Calculations with LDA in VASP yield the defect formation energy and outward shift of the neighbours of 11 aluminium vacancies, which the table collects.

| crystal | crystal structure | defect | defect formation energy (eV) | mean outward shift of neighbours (Å) |
|---|---|---|---|---|
| Al3GaO6 | R3 | Al vacancy (site 3 of 3), cell of 39 atoms | 12.958 | 0.169 |
| Al5GaN6 | Cm | Al vacancy (site 5 of 5), cell of 35 atoms | 10.114 | 0.196 |
| Al2O3 | R-3 | Al vacancy (site 2 of 3), cell of 39 atoms | 5.024 | 0.108 |
| Al2AsP | P3m1 | Al vacancy (next to 3 As and 1 P), cell of 31 atoms | 4.088 | −0.079 |
| AlRu3 | Fm-3m | Al vacancy, cell of 31 atoms | 2.982 | −0.022 |
| AlCo2Pb2 | P-3m1 | Al vacancy, cell of 29 atoms | 2.616 | −0.089 |
| Al3Ga2Sb5 | R3m | Al vacancy (site 1 of 3), cell of 29 atoms | 2.220 | −0.362 |
| Al10WMo | P312 | Al vacancy (site 2 of 5), cell of 35 atoms | 2.002 | −0.041 |
| Al6NiRu | P-6m2 | Al vacancy (next to 3 Ru), cell of 31 atoms | 1.406 | −0.019 |
| BaAl4 | I4/mmm | Al vacancy (5-fold site), +1.5% biaxial strain in the (001) plane, cell of 24 atoms | 1.341 | −0.172 |
| Al8Co3 | C2/m | Al vacancy (site 4 of 4), cell of 32 atoms | −0.400 | −0.096 |

- Of the crystals in the table, the Al vacancy in Al5GaN6 has the largest outward shift of the neighbours, 0.196 Å, and the Al vacancy in Al3Ga2Sb5 the smallest outward shift of the neighbours, −0.362 Å.
- As a tendency, the outward shift of the neighbours is larger in those crystals whose defect formation energy is higher.
- The tendency does not hold for the Al vacancy in Al2AsP and the Al vacancy in Al6NiRu. Although the Al vacancy in Al2AsP has a higher defect formation energy (4.088 eV, compared with 1.406 eV), its outward shift of the neighbours is smaller: −0.079 Å against −0.019 Å.
- The tendency also fails for the Al vacancy in AlCo2Pb2 and the Al vacancy in Al10WMo. Of the two, the Al vacancy in AlCo2Pb2 has the higher defect formation energy, at 2.616 eV against 2.002 eV, while its outward shift of the neighbours (−0.089 Å) is smaller than that of the Al vacancy in Al10WMo (−0.041 Å).

All defects are taken as neutral. Their energies are given for atoms exchanged with the pure elements.